Calculated mean nearest-neighbour distance and ionisation energy for films with (11-20) faces that contain oxygen

Here we have 9 films with (11-20) faces that contain oxygen, and for each one the mean nearest-neighbour distance and ionisation energy were calculated with r2SCAN, using VASP.

```
crystal          crystal structure    film  mean nearest-neighbour distance (Å)  ionisation energy (eV)
KClO3(11-20)                   R3m   8.6 Å                               1.7519                     6.8
CsClO3(11-20)                  R3m   6.3 Å                               1.8110                     6.6
AlInO3(11-20)                  R3m   8.1 Å                               1.8862                     6.7
SrGeTeO6(11-20)               P312  10.2 Å                               1.9270                     7.1
LiTaO2(11-20)             P6_3/mmc   4.3 Å                               1.9262                     3.2
GaInO3(11-20)                  R3c  10.5 Å                               1.9402                     7.2
InGaZnO4(11-20)                R3m   8.3 Å                               1.9463                     6.2
NaCNO(11-20)                   R3m   5.2 Å                               1.4726                     6.2
YAlO3(11-20)                  R-3c   5.3 Å                               1.9111                     6.6
```

If you run down the column, InGaZnO4(11-20) has the largest mean nearest-neighbour distance at 1.9463 Å, and NaCNO(11-20) has the smallest at 1.4726 Å. Knowing the mean nearest-neighbour distance of a crystal here doesn't tell you much about its ionisation energy, since the two aren't related in any obvious way.